We calculated the minimum direct gap, effective hole mass and effective electron mass of 11 crystals of four elements with LDA, using SIESTA 5.4.2. The results are shown in the table below. The atomic positions and cell shapes come from an earlier relaxation with PBE+D3(BJ). The mean atomic mass in the table comes from the formula of each crystal, not from the calculations.

```
crystal              mean atomic mass (u)  minimum direct gap (eV)  hole mass (mₑ)  electron mass (mₑ)
WMoTe2S2 (P3m1)                       100                      1.4           0.823                0.48
WMoSe2S2 (P3m1)                        84                      1.5           0.748                0.52
WMoSe3S (P3m1)                         91                      1.1           0.811                0.53
ZrSn2Se5S (P3m1)                       84                      0.8           0.512                0.42
HfTi3N4Cl4 (Cmm2)                      43                      0.7           0.337                0.38
Nb2PbAs2O9 (I4/mmm)                    49                      1.2           1.932                0.44
Nb2PbBi2O9 (I4/mmm)                    68                      2.1           0.864                0.41
Ga2In2Se3S (P3m1)                      80                      0.4           0.138                0.08
PtSn2SeS5 (P3m1)                       75                      1.2           1.010                0.34
GaIn3Se2S2 (R3m)                       80                      0.4           0.160                0.09
LiYPCl (R3m)                           41                      2.2           1.587                0.76
```

The effective hole mass and the minimum direct gap tend to go together here. In most cases, a crystal whose effective hole mass is larger also has a minimum direct gap that is larger, although there can be exceptions. We can see an exception when we compare Nb2PbAs2O9 with Nb2PbBi2O9. Nb2PbAs2O9 has the larger effective hole mass (1.932 mₑ against 0.864 mₑ), and yet its minimum direct gap of 1.2 eV is smaller than the 2.1 eV of Nb2PbBi2O9. Among these crystals, the effective hole mass is largest for Nb2PbAs2O9, where it reaches 1.932 mₑ. It is smallest for Ga2In2Se3S, at 0.138 mₑ.